# Table of effective electron mass and minimum direct gap for crystals that contain scandium

The table lists effective electron mass and minimum direct gap for 14 crystals that contain scandium. All values are calculated with vdW-DF-cx in SIESTA. Crystal structures relaxed with PBEsol before these calculations. These calculations do not show whether all of these crystals can be made. Some exist only on paper.

| crystal | electron mass (mₑ) | minimum direct gap (eV) |
|---|---|---|
| LaScSi2O7 (C2) | 2.06 | 4.926 |
| LuScSi2O7 (C2) | 2.09 | 4.853 |
| ScZnAlO4 (R3m) | 0.41 | 3.404 |
| ScInO3 (R32) | 0.35 | 3.133 |
| Sr2ScBiO6 (C2/c) | 0.53 | 1.850 |
| Sc3In2N5 (R-3m) | 0.59 | 1.846 |
| Sc4InBN6 (Cm) | 0.64 | 1.567 |
| ScInN2 (R-3m) | 0.40 | 1.492 |
| Sc4AlInN6 (Cm) | 0.39 | 1.382 |
| Sc4GaInN6 (Cm) | 0.41 | 1.373 |
| ScIn2Cu3O6 (C2/m) | 0.57 | 1.249 |
| YSc4InN6 (Cm) | 0.30 | 1.125 |
| ScInN2 (Pmma) | 0.24 | 1.076 |
| YSc2GaN4 (C2/m) | 0.23 | 0.422 |

Mostly, a crystal with a larger minimum direct gap also has a larger effective electron mass. An exception is ScInO3: its minimum direct gap is larger than that of ScIn2Cu3O6 (3.133 eV against 1.249 eV), yet its effective electron mass is smaller (0.35 mₑ against 0.57 mₑ).